Here are 10 crystals that contain silicon, each with its volume per atom and Young's modulus. The numbers come from calculations with PET-OMat-S, run in UPET.

```
crystal,structure,volume per atom (Å³),Young's modulus (GPa)
Si5Ge5C2,P3m1,18.36,121.4
SiSnC8,P1,8.31,474.1
Ni3Pt3SiGe2,Pm,13.80,112.6
Co3IrSi3Ge,R3,12.01,220.9
Ta2PtWSi2Ge2,Pm,15.81,96.0
Ru4SiGe,P-6,14.14,190.6
TiVSiGe,Cm,14.78,155.0
GdNi2Si3,P6/mmm,14.32,178.9
TaSi4C5,Cm,11.24,290.2
Fe4Si3Sn,R3,12.39,219.6
```

There is a clear tendency here. The Young's modulus is usually lower when the volume per atom is larger. The tendency does not hold for TiVSiGe and Ni3Pt3SiGe2. Of the two, TiVSiGe has the larger volume per atom, at 14.78 Å³ compared with 13.80 Å³. But its Young's modulus of 155.0 GPa is higher than the 112.6 GPa of Ni3Pt3SiGe2. Split the table in two. The 6 crystals that contain germanium average 14.82 Å³ in volume per atom, and the remaining ones average 11.57 Å³.